For 14 crystals that contain arsenic we calculated the isotopically pure lattice thermal conductivity at 300 K, maximum zone-centre phonon frequency without LO shift and minimum optical phonon frequency with PET-OMAD-S, using UPET, and collected the results in the table below.

<table>
<tr><th>crystal</th><th>structure</th><th>lattice thermal conductivity at 300 K, single isotopes (W/(m K))</th><th>max. phonon at Γ, no LO shift (cm⁻¹)</th><th>min. optical phonon at Γ (cm⁻¹)</th></tr>
<tr><td>CaCd2As2</td><td>P-3m1</td><td>2.3</td><td>187.81</td><td>65</td></tr>
<tr><td>In5Sb4As</td><td>R3m</td><td>8.5</td><td>204.18</td><td>25</td></tr>
<tr><td>In5SbAs4</td><td>Imm2</td><td>9.4</td><td>216.83</td><td>39</td></tr>
<tr><td>Ga5Sb4As</td><td>R3m</td><td>16.6</td><td>243.12</td><td>32</td></tr>
<tr><td>Ga5SbAs4</td><td>Imm2</td><td>17.9</td><td>255.04</td><td>55</td></tr>
<tr><td>Al2In2BiAs3</td><td>Amm2</td><td>5.9</td><td>330.74</td><td>27</td></tr>
<tr><td>AlIn2As3</td><td>Imm2</td><td>13.0</td><td>332.74</td><td>50</td></tr>
<tr><td>AlInSbAs</td><td>R3m</td><td>14.8</td><td>339.47</td><td>43</td></tr>
<tr><td>Al5Sb4As</td><td>R3m</td><td>25.6</td><td>346.24</td><td>39</td></tr>
<tr><td>Al5SbAs4</td><td>Imm2</td><td>32.9</td><td>356.67</td><td>61</td></tr>
<tr><td>AlGa2As3</td><td>I-4m2</td><td>26.9</td><td>363.70</td><td>70</td></tr>
<tr><td>Al2GaAs2P</td><td>I-4m2</td><td>26.5</td><td>409.52</td><td>76</td></tr>
<tr><td>Al2InAsP2</td><td>Cm</td><td>19.7</td><td>431.48</td><td>73</td></tr>
<tr><td>Al3In2As2P3</td><td>R3m</td><td>17.2</td><td>435.36</td><td>36</td></tr>
</table>

Al5SbAs4 has the highest isotopically pure lattice thermal conductivity at 300 K in the table, at 32.9 W/(m K). The lowest isotopically pure lattice thermal conductivity at 300 K belongs to CaCd2As2, at 2.3 W/(m K). Across the table, a higher maximum zone-centre phonon frequency without LO shift tends to go with a higher isotopically pure lattice thermal conductivity at 300 K. Al3In2As2P3 and Al5SbAs4 go against this tendency. Al3In2As2P3 has the higher maximum zone-centre phonon frequency without LO shift of the two (435.36 cm⁻¹ against 356.67 cm⁻¹), yet its isotopically pure lattice thermal conductivity at 300 K (17.2 W/(m K)) is lower than that of Al5SbAs4 (32.9 W/(m K)). Moving one element down a group of the periodic table while keeping the rest fixed gives Al5Sb4As 25.6 W/(m K), Ga5Sb4As 16.6 W/(m K), In5Sb4As 8.5 W/(m K). The isotopically pure lattice thermal conductivity at 300 K drops at every step. Of the crystals in the table, 9 contain aluminium. Their isotopically pure lattice thermal conductivity at 300 K averages 20.3 W/(m K), while the other crystals average 10.9 W/(m K).